Crystals that contain calcium compared by effective hole mass, density and mean nearest-neighbour distance

The table below gathers 8 crystals that contain calcium and gives their effective hole mass, density and mean nearest-neighbour distance, all calculated with r2SCAN in the unnamed code.

<table>
<tr><th>crystal</th><th>structure</th><th>hole mass (mₑ)</th><th>density (g/cm³)</th><th>mean nearest-neighbour distance (Å)</th></tr>
<tr><td>Ca5SeS4</td><td>C2/m</td><td>0.6</td><td>2.86</td><td>2.8448</td></tr>
<tr><td>SrCaSb</td><td>I4/mmm</td><td>1.5</td><td>3.99</td><td>3.3506</td></tr>
<tr><td>Ca2CrWO8</td><td>I-4m2</td><td>7.9</td><td>4.29</td><td>1.8189</td></tr>
<tr><td>Ca2Zn3Te3Se2</td><td>R3m</td><td>0.5</td><td>4.37</td><td>2.6827</td></tr>
<tr><td>CaCu2S2</td><td>P-3m1</td><td>0.5</td><td>4.49</td><td>2.4581</td></tr>
<tr><td>CaCu2Se2</td><td>P-3m1</td><td>0.3</td><td>5.53</td><td>2.5727</td></tr>
<tr><td>Ba2SrCaLi4Bi4</td><td>C2/m</td><td>0.2</td><td>5.76</td><td>3.0610</td></tr>
<tr><td>Ca3Zr2HfN6</td><td>C2/m</td><td>0.4</td><td>5.93</td><td>2.3028</td></tr>
</table>

The effective hole mass spans a range from 0.2 mₑ for Ba2SrCaLi4Bi4 up to 7.9 mₑ for Ca2CrWO8. As a rule, crystals with a higher density here have a smaller effective hole mass, though the pattern is not without exceptions. Ca2CrWO8 and Ca5SeS4 go against the tendency: Ca2CrWO8 has the higher density of the two (4.29 g/cm³ against 2.86 g/cm³), while its effective hole mass is larger (7.9 mₑ against 0.6 mₑ). Although Ca2CrWO8 and Ca2Zn3Te3Se2 share almost the same density, namely 4.29 g/cm³ and 4.37 g/cm³, they differ markedly in effective hole mass, with 7.9 mₑ and 0.5 mₑ.